The following values of density and band gap for 9 crystals of space group Fmm2 are calculated, not measured. The calculations used r2SCAN+rVV10 as implemented in the unnamed code.

| crystal | density (g/cm³) | band gap (eV) |
|---|---|---|
| Cs4AgAu3O4 | 6.869 | 1.597 |
| Cs4Ag3AuO4 | 5.904 | 1.716 |
| InB2Sb3 | 5.385 | 0.000 |
| InB2As3 | 4.663 | 0.000 |
| InB2N3 | 4.566 | 2.491 |
| GaB2N3 | 3.608 | 3.322 |
| AlP2N3 | 3.330 | 0.000 |
| InB2P3 | 3.305 | 0.000 |
| AlB2N3 | 2.499 | 3.382 |

The highest density here belongs to Cs4AgAu3O4 (6.869 g/cm³), and the lowest to AlB2N3 (2.499 g/cm³). In this table there is no clear relation between the density and the band gap. Moving one element down its group gives the series AlB2N3 2.499 g/cm³, GaB2N3 3.608 g/cm³, InB2N3 4.566 g/cm³. The density goes up at each step.